### Calculated density and volume per atom of crystals that contain lutetium

In this example, 9 crystals that contain lutetium are compared. Their density and volume per atom were calculated with PET-MAD-S 1.6, using UPET. Unlike the other values, the mean atomic mass is not a calculated result. It is taken from the formula.

| crystal | structure | mean atomic mass (u) | density (g/cm³) | volume per atom (Å³) |
|---|---|---|---|---|
| KLuF4 | R-3m | 48.34 | 5.3 | 15.275 |
| LuVN2F2 | P-4m2 | 48.65 | 7.1 | 11.404 |
| LuAlO3 | P6_3/mmc | 49.99 | 7.4 | 11.217 |
| LuGaO3 | P6_3/mmc | 58.54 | 8.2 | 11.853 |
| LiLu4AlSe8 | F-43m | 97.54 | 6.3 | 25.651 |
| Lu4AsPSe3 | P-6m2 | 115.85 | 7.5 | 25.670 |
| LuTaZnPt | P4mm | 154.09 | 14.2 | 18.072 |
| LuPtSn | P-62m | 162.92 | 13.1 | 20.715 |
| Lu6CdAu | Pm-3 | 169.90 | 11.4 | 24.711 |

The lowest density in this set, 5.3 g/cm³, belongs to KLuF4, and the highest density, 14.2 g/cm³, belongs to LuTaZnPt. When the crystals are compared in pairs, the one with the higher density usually also has the higher mean atomic mass. Not all crystals follow the trend, as LuAlO3 and LiLu4AlSe8 show. The density is higher for LuAlO3 (7.4 g/cm³ versus 6.3 g/cm³), but the mean atomic mass of LuAlO3, 49.99 u, is lower than that of LiLu4AlSe8, 97.54 u. Density is mean atomic mass divided by volume per atom. LiLu4AlSe8 has the heavier atoms, but its volume per atom of 25.651 Å³ exceeds the 11.217 Å³ of LuAlO3, and this makes LiLu4AlSe8 the less dense crystal. If LuAlO3 is compared with Lu4AsPSe3, almost equal values of density are found, 7.4 g/cm³ and 7.5 g/cm³. The mean atomic mass is clearly different, though: 49.99 u and 115.85 u.